## Electronic permittivity and band gap of crystals of three elements: calculated values

Calculations with PBEsol in the unnamed plane-wave code gave the electronic permittivity and band gap of 10 crystals of three elements, which the table reports. The column of mean atomic mass is derived from the formula alone.

| crystal | structure | mean atomic mass (u) | electronic relative permittivity | band gap (eV) |
|---|---|---|---|---|
| Si2SnO6 | C2 | 30 | 2.8 | 3.34 |
| LiAlO2 | R3m | 16 | 3.1 | 2.05 |
| LuBO3 | R-3c | 47 | 3.5 | 4.99 |
| BaZrO3 | cubic perovskite | 55 | 4.9 | 3.17 |
| TiSn3O8 | Immm | 44 | 5.2 | 1.88 |
| ZrSn3O8 | I-42m | 48 | 5.4 | 1.85 |
| CdSbO3 | R3 | 56 | 6.2 | 1.26 |
| SrTiO3 | cubic perovskite | 37 | 6.3 | 1.85 |
| Zn2SeS | Cm | 60 | 6.6 | 1.67 |
| TiSnO3 | P4mm | 43 | 7.0 | 0.93 |

As a tendency, the crystals with the higher electronic permittivities have the smaller band gaps. Compared with Si2SnO6, LuBO3 has a higher electronic permittivity (3.5 against 2.8) but a band gap that is larger (4.99 eV against 3.34 eV). This pair runs against the tendency. Of all entries, TiSnO3 has the highest electronic permittivity (7.0) and Si2SnO6 the lowest electronic permittivity (2.8). For the 3 crystals that contain titanium, the mean electronic permittivity is 6.2. The remaining entries average 4.6.